Computed minimum direct gap, density and mean nearest-neighbour distance for crystals that contain hafnium

I calculated the minimum direct gap, density and mean nearest-neighbour distance of 14 crystals that contain hafnium with optB88-vdW in CP2K, and the table below lists the results. The mean atomic mass is not a result of the calculations. It follows from the formula.

```
crystal           structure  minimum direct gap (eV)  density (g/cm³)  mean atomic mass (u)  mean nearest-neighbour distance (Å)
Hf3GeO8                P2/m                     2.41              8.6                  61.3                                 2.01
HfO2               P4_2/nmc                     4.91             10.5                  70.2                                 2.05
HfSi3O8                C2/m                     3.53              6.0                  32.6                                 1.82
Hf3N4                 Fd-3m                     1.24             10.7                  84.5                                 2.11
ZrHfO4                 R-3m                     3.69              8.5                  55.6                                 2.19
HfSnO4                 Cmmm                     2.13              7.9                  60.2                                 2.09
ZrHfGe2O8              Pmmm                     0.94              6.6                  45.2                                 1.99
ZrHfSe3S               P3m1                     1.01              6.0                  89.8                                 2.65
Hf3TiO8                Immm                     2.48              8.2                  59.3                                 2.02
Hf2TiSiO8             I-4m2                     3.60              6.8                  46.7                                 1.78
SrHfO3     cubic perovskite                     4.28              7.5                  62.8                                 2.23
Hf3SnO8                Immm                     2.53              8.6                  65.2                                 2.08
Hf2BrN2Cl              Pmm2                     2.30              6.9                  83.4                                 2.30
Hf4TeSe7                 Cm                     0.35              7.2                 116.2                                 2.70
```

The mean nearest-neighbour distance runs from 1.78 Å for Hf2TiSiO8 up to 2.70 Å for Hf4TeSe7. As a rough rule, a larger mean nearest-neighbour distance comes with a higher mean atomic mass in these crystals. Compare ZrHfO4 and HfO2. The mean nearest-neighbour distance of ZrHfO4 is larger (2.19 Å against 2.05 Å), and still its mean atomic mass is lower (55.6 u against 70.2 u).

Some of these crystals exist only on paper, and nothing in these calculations tells me whether they can be made.